Crystals that contain indium: calculated bulk modulus, formation energy and mean nearest-neighbour distance

Calculations with SevenNet-l3i5 in SevenNet 0.13.0 provided the bulk modulus, formation energy and mean nearest-neighbour distance of the 14 crystals that contain indium listed here.

| crystal | bulk modulus (GPa) | formation energy (eV/atom) | mean nearest-neighbour distance (Å) |
|---|---|---|---|
| AlGa2In2As2P3 (Cm) | 60.73 | -0.3634 | 2.446 |
| Mg2Al3InO8 (R-3m) | 166.06 | -2.6531 | 1.968 |
| Ga2In3AsP4 (R3m) | 60.16 | -0.2769 | 2.472 |
| AlGa2InO6 (R3) | 186.73 | -2.0227 | 1.949 |
| AlGaInP3 (Imm2) | 66.98 | -0.4217 | 2.422 |
| Al2Ga3InN6 (Pm) | 163.11 | -0.6744 | 1.941 |
| Al2GaInO6 (R3) | 196.05 | -2.2984 | 1.937 |
| AlGaInP3 (P3m1) | 63.86 | -0.4063 | 2.401 |
| In4TeSeO4 (Cmmm) | 75.02 | -0.9726 | 2.411 |
| AlGaIn2O4 (P-3m1) | 112.63 | -1.7196 | 2.070 |
| Y4In3Cu (Im-3m) | 61.05 | -0.4239 | 3.222 |
| Ba2NbInO6 (P4/mmm) | 128.20 | -2.5008 | 2.215 |
| LuGa2InO6 (P-3m1) | 167.06 | -2.2471 | 2.014 |
| In3AsPN (P3m1) | 61.91 | 0.0194 | 2.407 |

As a tendency, the mean nearest-neighbour distance is smaller for the crystals with a higher bulk modulus. AlGaInP3 (Imm2) and In3AsPN run against this tendency. The bulk modulus is 66.98 GPa for AlGaInP3 (Imm2) and 61.91 GPa for In3AsPN, but the mean nearest-neighbour distance of AlGaInP3 (Imm2), 2.422 Å, is larger than that of In3AsPN, 2.407 Å. Crystals that contain phosphorus, 5 in this table, reach a mean bulk modulus of 62.73 GPa. The remaining crystals have a mean of 139.55 GPa.